### Ionisation energy, surface energy and band gap of films with (010) faces

The following table brings together 16 films with (010) faces, with ionisation energy, surface energy and band gap for each, as calculated with PBE in the program GPAW.

```
crystal,crystal structure,film,ionisation energy (eV),surface energy (J/m²),band gap (eV)
NbBiO4(010),P2/c,5.7 Å,7.15,0.41,2.77
CaMgF4(010),Cmmm,3.6 Å,6.77,0.66,3.73
ZrTiS4(010),P2_1/m,7.5 Å,6.50,0.45,1.12
ScInS3(010),Cm,3.8 Å,6.39,0.24,2.15
Ga2S3(010),Cc,6.6 Å,6.11,0.35,1.97
Zn3Be3Se2S4(010),Cm,16.8 Å,6.07,0.40,2.73
MgZn2CdO4(010),Cm,6.8 Å,5.88,1.04,1.42
Zn2CdSe3(010),Imm2,12.5 Å,5.72,0.31,1.36
ZnCd2SeS2(010),Imm2,6.2 Å,5.66,0.37,1.52
Li2ScBiS4(010),C2/m,7.6 Å,5.64,0.46,2.41
LiPbIO(010),C2/m,10.1 Å,5.46,0.27,2.64
AlGaIn2As4(010),Cm,10.5 Å,5.00,0.52,0.88
Al5GaSb6(010),Cm,13.2 Å,4.77,0.56,0.73
CuBiTeSe(010),Pmc2_1,8.7 Å,4.65,0.13,0.21
Ge2Sb2Te5(010),Cm,12.2 Å,4.59,0.11,0.52
Ba2Sn(010),Pnma,11.4 Å,2.44,0.44,0.21
```

Broadly speaking, a higher ionisation energy goes hand in hand with a larger band gap in this table. The comparison between ZrTiS4(010) and LiPbIO(010) breaks the pattern. The ionisation energy is 6.50 eV for ZrTiS4(010) and 5.46 eV for LiPbIO(010), but the band gap of ZrTiS4(010), 1.12 eV, is smaller than the 2.64 eV found for LiPbIO(010).